Calculated ionisation energy, band gap and electron affinity of films that contain magnesium

For 13 films that contain magnesium, the ionisation energy, band gap and electron affinity were calculated with r2SCAN, using VASP, and the results are collected in the following table. Prior to these calculations, all structures were relaxed with PBEsol.

| crystal | crystal structure | film | ionisation energy (eV) | band gap (eV) | electron affinity (eV) |
|---|---|---|---|---|---|
| MgGeO3(100) | C2/m | 18.5 Å | 8.302 | 3.4 | 4.9 |
| MgHgTeSe(11-20) | R3m | 11.1 Å | 5.578 | 1.3 | 4.3 |
| MgCdSe2(110) | I-42d | 17.0 Å | 6.337 | 2.4 | 4.0 |
| MgSiP2(010) | Pna2_1 | 12.1 Å | 5.863 | 1.9 | 3.9 |
| Mg3NiC4(010) | Immm | 8.6 Å | 3.910 | 0.3 | 3.6 |
| Mg2Sn(110) | antifluorite | 9.5 Å | 3.845 | 0.5 | 3.3 |
| Mg5Zn5Te4Se6(11-20) | – | 10 Å, Te at the surface | 6.015 | 2.8 | 3.2 |
| CaMgSi(010) | Pnma | 11.0 Å | 3.517 | 0.3 | 3.2 |
| MgZnSeS(11-20) | R3m | 4.0 Å | 6.337 | 3.2 | 3.1 |
| MgS(110) | rock salt | 20.1 Å | 5.249 | 2.3 | 2.9 |
| MgTe(11-20) | wurtzite | 16.0 Å | 6.189 | 3.3 | 2.9 |
| Mg3Te2S(11-20) | P3m1 | 4.4 Å | 6.010 | 3.2 | 2.8 |
| MgSnO2(010) | P2_1/m | 7.0 Å | 4.740 | 2.0 | 2.7 |

As a rule, though with some exceptions, the crystals with a higher ionisation energy are also those with a larger band gap. MgCdSe2(110) departs from this tendency. Its ionisation energy is higher than that of Mg3Te2S(11-20) (6.337 eV against 6.010 eV), yet its band gap is smaller (2.4 eV against 3.2 eV). Of the crystals in the table, 3 contain sulfur. Their mean band gap is 2.9 eV, while that of the remaining crystals is 1.8 eV.